The 10 crystals of two elements in the table are listed with their quasiparticle mass enhancement, Sommerfeld coefficient and maximum instantaneous d-shell moment. These were obtained from calculations with PBEsol+DMFT in w2dynamics 1.1.5 on the bands of Quantum ESPRESSO 7.5. The structures used here are those relaxed with r2SCAN. The calculations assume a paramagnet at 600 K.

```json
[
  {"crystal": "Mn3Si", "structure": "Pm-3n", "mass enhancement": 2.347, "Sommerfeld coefficient γ (mJ/(K²·mol of atoms))": 12.17, "max. instantaneous moment of a d shell (μB)": 2.2},
  {"crystal": "Mn2P", "structure": "I4/mcm", "mass enhancement": 1.880, "Sommerfeld coefficient γ (mJ/(K²·mol of atoms))": 5.07, "max. instantaneous moment of a d shell (μB)": 2.1},
  {"crystal": "V3Ni", "structure": "Pm-3n", "mass enhancement": 1.377, "Sommerfeld coefficient γ (mJ/(K²·mol of atoms))": 4.59, "max. instantaneous moment of a d shell (μB)": 1.9},
  {"crystal": "MoC", "structure": "WC type", "mass enhancement": 1.062, "Sommerfeld coefficient γ (mJ/(K²·mol of atoms))": 0.52, "max. instantaneous moment of a d shell (μB)": 1.7},
  {"crystal": "TiAl3", "structure": "P6_3/mmc", "mass enhancement": 1.146, "Sommerfeld coefficient γ (mJ/(K²·mol of atoms))": 1.93, "max. instantaneous moment of a d shell (μB)": 1.7},
  {"crystal": "TiAl3", "structure": "I4/mmm", "mass enhancement": 1.139, "Sommerfeld coefficient γ (mJ/(K²·mol of atoms))": 1.12, "max. instantaneous moment of a d shell (μB)": 1.7},
  {"crystal": "NiRu", "structure": "P4/nmm", "mass enhancement": 1.508, "Sommerfeld coefficient γ (mJ/(K²·mol of atoms))": 4.24, "max. instantaneous moment of a d shell (μB)": 1.6},
  {"crystal": "Co2B", "structure": "antifluorite", "mass enhancement": 1.635, "Sommerfeld coefficient γ (mJ/(K²·mol of atoms))": 6.30, "max. instantaneous moment of a d shell (μB)": 1.5},
  {"crystal": "NiRh2", "structure": "Immm", "mass enhancement": 1.453, "Sommerfeld coefficient γ (mJ/(K²·mol of atoms))": 5.43, "max. instantaneous moment of a d shell (μB)": 1.3},
  {"crystal": "PdSi", "structure": "Pnma", "mass enhancement": 1.012, "Sommerfeld coefficient γ (mJ/(K²·mol of atoms))": 0.55, "max. instantaneous moment of a d shell (μB)": 0.8}
]
```

The largest Sommerfeld coefficient belongs to Mn3Si (12.17 mJ/(K²·mol of atoms)), the smallest Sommerfeld coefficient to MoC (0.52 mJ/(K²·mol of atoms)). In most cases, a crystal whose Sommerfeld coefficient is larger also has a larger quasiparticle mass enhancement. An exception: V3Ni, with a larger Sommerfeld coefficient than NiRu (4.59 mJ/(K²·mol of atoms) against 4.24 mJ/(K²·mol of atoms)), has a quasiparticle mass enhancement of 1.377, which is smaller than the 1.508 of NiRu.